**Density and net spin moment per atom of crystals that contain chromium**

The table below lists the density and net spin moment per atom of 13 crystals that contain chromium, all calculated with LDA in CP2K.

| crystal | density (g/cm³) | net moment per atom (μB) |
|---|---|---|
| CrNiO4 (Cmcm) | 4.6 | 0.309 |
| CrHSe2 (Cmcm) | 5.0 | 0.750 |
| Cr2AlCuS6 (R3) | 4.0 | 0.416 |
| Cr2SeI2O (Pmm2) | 5.6 | 1.002 |
| CrPO4 (Cmcm) | 4.1 | 0.500 |
| CrSBr (Pmmn) | 4.3 | 1.000 |
| CrCuIN (R3m) | 6.4 | 0.800 |
| VCrO4 (Cmcm) | 4.2 | 0.500 |
| Cr3TlB4 (Pmmm) | 8.9 | 0.071 |
| CrAlF5 (Immm) | 3.6 | 0.571 |
| CrPSe4 (C2/m) | 5.0 | 0.490 |
| CrAgTeSe (R3m) | 6.9 | 0.754 |
| CrInBr3 (P2_1/c) | 5.2 | 0.800 |

Of all the crystals listed, Cr2SeI2O has the largest net spin moment per atom (1.002 μB) and Cr3TlB4 the smallest net spin moment per atom (0.071 μB). In this table, net spin moment per atom and density show no clear relation.